### Calculated band gaps for crystals of space group Cm

I ran LDA calculations in GPAW 26.7.0 for 8 crystals of space group Cm, and the table collects the resulting band gaps. The atomic positions and cells had been relaxed with r2SCAN+rVV10 before I ran these calculations. The mean atomic mass is not a result of the calculations. I read it off the formula.

```
crystal,mean atomic mass (u),band gap (eV)
NbWTe4,131.19,0.000
GeBiSbTe4,130.54,0.325
W2Te3S,130.42,0.826
Mo4Te7Se,113.00,0.681
ScGeSbTe4,107.11,0.000
NbWSe4,98.77,0.000
Ge7SnSe8,78.68,0.751
NbWS4,67.50,0.000
```

If I separate the 3 crystals that contain niobium from the others, their mean band gap comes to 0.000 eV, compared with 0.517 eV. Here the band gap and the mean atomic mass appear to go their own ways.